Calculations with WC in FLEUR yield the density of states near the Fermi level, maximum atomic spin moment and Fermi velocity of 15 crystals of space group P-6m2, which the table collects. Relaxation of the crystal structures had been done with PBE before the present calculations. The mean atomic mass is not a result of the calculations but follows directly from the formula.

```
crystal  mean atomic mass (u)  DOS within 0.2 eV of the Fermi level (states/eV per atom)  max. spin moment of an atom (μB)  mean Fermi velocity (×10⁵ m/s)
AlCo2Ag                 63.18                                                      1.201                             1.065                            2.13
FeNi3                   57.98                                                      1.210                             2.478                            2.48
Co3Pd                   70.80                                                      1.031                             1.834                            2.89
Ni2CuPt                 94.00                                                      1.456                             0.603                            2.43
Ni3Pt                   92.79                                                      2.056                             0.762                            1.93
CoNi2Cu                 59.97                                                      1.203                             1.749                            2.82
TiCo2Ag                 68.40                                                      0.847                             0.649                            3.14
NbVC2                   41.97                                                      0.822                             0.423                            2.82
Mn2PI                   66.94                                                      0.774                             3.536                            2.81
Co3Ir                   92.25                                                      1.209                             1.758                            2.79
TiNbN2                  42.20                                                      0.634                             0.001                            2.43
CoNiRu2                 79.94                                                      1.469                             0.000                            2.67
Ni3Pd                   70.62                                                      2.116                             0.763                            1.88
Co2CuAg                 72.32                                                      1.028                             1.770                            3.12
CoBC                    27.25                                                      1.038                             1.554                            1.90
```

The largest maximum atomic spin moment in the table belongs to Mn2PI, the smallest maximum atomic spin moment to CoNiRu2. The maximum atomic spin moment does not follow the Fermi velocity in any recognisable way within this table. For Mn2PI and Co3Ir, the Fermi velocity is almost the same (2.81 ×10⁵ m/s and 2.79 ×10⁵ m/s), while the maximum atomic spin moment is 3.536 μB for the first and 1.758 μB for the second.